The table lists the formation energy, Debye temperature, Poisson's ratio and longitudinal speed of sound of 13 crystals of three elements, calculated with PBE in the unnamed code.

```
crystal   structure  formation energy (eV/atom)  elastic Debye temperature (K)  Poisson's ratio  longitudinal speed of sound (km/s)
Be3CdO4       I-42m                     -2.0878                         656.25           0.2950                                 7.6
Mg3CuO4        P2/m                     -2.1010                         660.11           0.2844                                 7.7
AlIn3Sb4         Cm                     -0.1261                         205.61           0.2734                                 3.6
Ta5W2C7        R-3m                     -0.4062                         544.09           0.2547                                 6.4
MoSiAs       P4/nmm                     -0.2613                         459.06           0.2743                                 6.2
ZrGeN2         R-3m                     -0.5247                         551.31           0.2451                                 6.8
AlGa6N7        C2/m                     -0.1293                         723.57           0.2231                                 7.8
Al3GaS6          R3                     -0.9040                         482.50           0.2873                                 7.0
GaAlN2           Cm                     -0.9051                         724.83           0.2473                                 8.5
TiAlCo2      P4/mmm                     -0.5441                         539.12           0.2755                                 6.8
Ga2SbAs         R3m                     -0.2242                         275.89           0.2367                                 4.3
BaCa4Si3     P4/mmm                     -0.3930                         321.56           0.2306                                 5.1
Mg3ZnO4        P2/m                     -2.3338                         741.98           0.2329                                 8.1
```

On the whole, the formation energy fell as the longitudinal speed of sound rose, though not in every case. This did not hold for AlGa6N7 and ZrGeN2. AlGa6N7 had a higher longitudinal speed of sound (7.8 km/s, against 6.8 km/s for ZrGeN2), and yet its formation energy was higher: -0.1293 eV/atom against -0.5247 eV/atom.